**Films with (110) faces compared by surface energy and mean nearest-neighbour distance**

For 10 films with (110) faces, surface energy and mean nearest-neighbour distance were calculated with EAM, using LAMMPS. The results are collected below.

<table>
<tr><th>crystal</th><th>crystal structure</th><th>film</th><th>surface energy (J/m²)</th><th>mean nearest-neighbour distance (Å)</th></tr>
<tr><td>TaW(110)</td><td>Cmme</td><td>5.2 Å</td><td>2.62</td><td>2.680</td></tr>
<tr><td>NiPt(110)</td><td>P4/mmm</td><td>9.5 Å</td><td>2.48</td><td>2.568</td></tr>
<tr><td>FeNi(110)</td><td>P4/mmm</td><td>14.0 Å</td><td>1.90</td><td>2.429</td></tr>
<tr><td>FeNi2(110)</td><td>I4/mmm</td><td>7.0 Å</td><td>1.88</td><td>2.431</td></tr>
<tr><td>CoNiCu(110)</td><td>I4mm</td><td>8.7 Å</td><td>1.82</td><td>2.486</td></tr>
<tr><td>FeCo(110)</td><td>CsCl type</td><td>16.1 Å</td><td>1.75</td><td>2.440</td></tr>
<tr><td>NiPd(110)</td><td>P4/mmm</td><td>5.8 Å</td><td>1.64</td><td>2.583</td></tr>
<tr><td>Fe2CoNi(110)</td><td>Pmmm</td><td>6.1 Å</td><td>1.59</td><td>2.484</td></tr>
<tr><td>Co2Ag(110)</td><td>I4/mmm</td><td>5.7 Å</td><td>1.45</td><td>2.508</td></tr>
<tr><td>Au(110)</td><td>fcc</td><td>7.2 Å</td><td>0.98</td><td>2.731</td></tr>
</table>

Knowing the surface energy of a crystal in this table says little about its mean nearest-neighbour distance. Au(110) and FeNi(110) mark the two ends of the range in mean nearest-neighbour distance, with 2.731 Å and 2.429 Å.